Shear modulus, basal-plane lattice thermal conductivity at 300 K and lattice parameter a of crystals of space group P-3m1 that contain nitrogen

For this exercise we take 6 crystals of space group P-3m1 that contain nitrogen and tabulate their shear modulus, basal-plane lattice thermal conductivity at 300 K and lattice parameter a, values that were calculated with PET-MAD-S 1.6 using UPET. The mean atomic mass is fixed by the formula, so it is not among the calculated results.

| crystal | shear modulus (GPa) | basal-plane lattice thermal conductivity at 300 K (W/(m K)) | a (Å) | mean atomic mass (u) |
|---|---|---|---|---|
| YAl2N3 | 135.6 | 8 | 3.09 | 30.8 |
| SrMg2N2 | 74.5 | 11 | 3.62 | 32.8 |
| AlGa2N3 | 165.5 | 11 | 2.94 | 34.7 |
| Sc2InN3 | 129.2 | 15 | 3.22 | 41.1 |
| Lu2InN3 | 111.0 | 20 | 3.33 | 84.5 |
| Sc2AlN3 | 163.8 | 22 | 3.08 | 26.5 |

If we sort the crystals by shear modulus, they stand in exactly the reverse of the order obtained by lattice parameter a, without a single exception. Of all the crystals in the table, AlGa2N3 has the highest shear modulus, 165.5 GPa, and SrMg2N2 the lowest, 74.5 GPa.